Calculated work function and mean nearest-neighbour distance for films that contain silicon

The following 14 films that contain silicon were calculated with PBEsol. The program was GPAW 26.7.0. The table shows their work function and mean nearest-neighbour distance.

```
crystal           crystal structure                     film  work function (eV)  mean nearest-neighbour distance (Å)
CoSi2(111)                        –   9 Å, Si at the surface                5.23                                2.292
Co2NiSiGe(11-20)               P3m1                    5.7 Å                4.92                                2.304
WSiGe(100)                        –   8 Å, Ge at the surface                4.91                                2.579
PdSi(010)                      Pnma                    5.2 Å                4.65                                2.389
Si2GeSnC2(100)                 Imm2                    7.8 Å                4.61                                2.012
Si2C(110)                      Imma                    7.6 Å                4.58                                1.785
TiVSi4(010)                    Amm2                    5.2 Å                4.58                                2.470
NiRuSi2(001)                   P2_1                    4.6 Å                4.51                                2.357
Ni2Pd2Si3Sn(010)                  –  11 Å, Sn at the surface                4.51                                2.377
TaW3Si8(001)                   C2/m                   11.9 Å                4.38                                2.555
WSi2(0001)                        –    9 Å, W at the surface                4.33                                2.485
Y2AlSi2(100)                   Immm                    8.1 Å                3.69                                2.653
CaSi(001)                         –  10 Å, Ca at the surface                3.46                                2.729
YAgSi(10-10)                  P-62m                   12.0 Å                2.97                                2.727
```

The mean nearest-neighbour distance and the work function tend to move in opposite directions. Where the mean nearest-neighbour distance is larger, the work function is mostly smaller. WSiGe(100) is an exception. Its mean nearest-neighbour distance is larger than that of NiRuSi2(001) (2.579 Å against 2.357 Å). Yet its work function, 4.91 eV, is larger than that of NiRuSi2(001), 4.51 eV. Of all entries, CaSi(001) has the largest mean nearest-neighbour distance (2.729 Å). At the other end stands Si2C(110), with 1.785 Å.